Formation energy and transverse speed of sound for a set of crystals that contain germanium

We consider 18 crystals that contain germanium. Their formation energy and transverse speed of sound, given in the table, are results of SevenNet-l3i5 calculations carried out in SevenNet 0.13.0.

| crystal | structure | formation energy (eV/atom) | transverse speed of sound (km/s) |
|---|---|---|---|
| ZrGeO4 | P-42_1m | -2.37 | 4.2 |
| MgZnGeO4 | Imma | -1.91 | 3.9 |
| LuNbSiGeO8 | I-4m2 | -2.60 | 3.8 |
| MgGeO2 | R-3m | -1.59 | 3.5 |
| HfGe2SnO8 | P2 | -2.02 | 3.5 |
| Hf3Si2Ge2SnO16 | C2 | -2.58 | 3.2 |
| Fe2Si3Ge | I4mm | -0.32 | 3.1 |
| HfGeO3 | cubic perovskite | -2.13 | 3.0 |
| In4Si2GeSnO14 | Cm | -1.89 | 2.9 |
| LuYGe2O7 | C2 | -2.63 | 2.9 |
| Zn3Si2GeP6 | P31m | -0.19 | 2.7 |
| V4Co4Si3Ge | P-43m | -0.40 | 2.5 |
| Hf2Co4Si3Ge | Amm2 | -0.71 | 2.4 |
| NiRuGe2 | Pmn2_1 | -0.32 | 2.4 |
| Na4SiGeS6 | Cm | -0.93 | 2.2 |
| ZnCu2GeTe4 | Ama2 | -0.16 | 1.6 |
| Ge5Te3SeS | Cm | -0.14 | 1.5 |
| Sc2GeTe2Se2 | R-3m | -0.62 | 1.2 |

The formation energy and the transverse speed of sound tend to move in opposite directions: where the formation energy is higher, the transverse speed of sound is mostly lower. The tendency does not hold in every case. Compare MgZnGeO4 and LuYGe2O7: the former has the higher formation energy (-1.91 eV/atom against -2.63 eV/atom), but its transverse speed of sound is higher (3.9 km/s against 2.9 km/s).

The highest formation energy in the table belongs to Ge5Te3SeS (-0.14 eV/atom), the lowest to LuYGe2O7 (-2.63 eV/atom). Averaged over the 9 crystals that contain oxygen, the formation energy is -2.19 eV/atom. For the remaining crystals the mean is -0.42 eV/atom.